**Calculated mean nearest-neighbour distance, effective hole mass and band gap of single layers that contain selenium**

For each of 6 single layers that contain selenium, mean nearest-neighbour distance, effective hole mass and band gap are given. These were obtained with PBE+D3(BJ), run in VASP.

| crystal | mean nearest-neighbour distance (Å) | hole mass (mₑ) | band gap (eV) |
|---|---|---|---|
| HgSnSe2 | 2.6336 | 0.8 | 1.31 |
| Y2Bi2Te3Se3 | 2.9285 | 0.5 | 1.38 |
| InBiTe2Se | 2.9587 | 0.2 | 0.62 |
| GaIn5Te2Se4 | 2.6649 | 0.2 | 1.08 |
| ZnSnSe2 | 2.5657 | 0.2 | 1.30 |
| Hf4Se5S3 | 2.5877 | 0.2 | 0.62 |

A larger effective hole mass mostly goes with a larger band gap here. Against this trend, the band gap of HgSnSe2 (1.31 eV) is smaller than that of Y2Bi2Te3Se3 (1.38 eV), even though the effective hole mass of HgSnSe2 (0.8 mₑ) is larger than that of Y2Bi2Te3Se3 (0.5 mₑ).